**Computed band gap and formation energy of crystals that contain zinc**

We run the unnamed code with PBEsol on 10 crystals that contain zinc and report their calculated band gap and formation energy in the table. Unlike the other columns, the mean atomic mass depends only on the formula. Some of these crystals exist only on paper, and calculations like these do not reveal whether every one of them can be made.

```
crystal             band gap (eV)  formation energy (eV/atom)  mean atomic mass (u)
ZnMoN2 (P-6m2)                0.0                       -0.10                 47.34
Zn2Ge2SbP3 (C2)               0.6                       -0.12                 61.34
Zn3HgTe2Se2 (P3m1)            0.0                       -0.39                101.23
Zn2CdHgTe2Se2 (Pc)            0.2                       -0.41                107.11
MgZnTe2 (P-31m)               0.0                       -0.46                 86.22
MgZn4Te5 (I-4m2)              1.4                       -0.48                 92.38
Zn2TeSe (I-42d)               1.2                       -0.52                 84.33
ZnS (NiAs type)               0.3                       -0.54                 48.72
TiZnCu2S4 (I-4)               0.7                       -0.77                 46.07
ScZnAlO4 (Imma)               3.4                       -2.79                 28.76
```

Crystals with a larger band gap mostly have a lower formation energy. An exception is Zn2Ge2SbP3, whose band gap of 0.6 eV is larger than that of MgZnTe2 (0.0 eV), while its formation energy, -0.12 eV/atom, is higher than that of MgZnTe2, -0.46 eV/atom.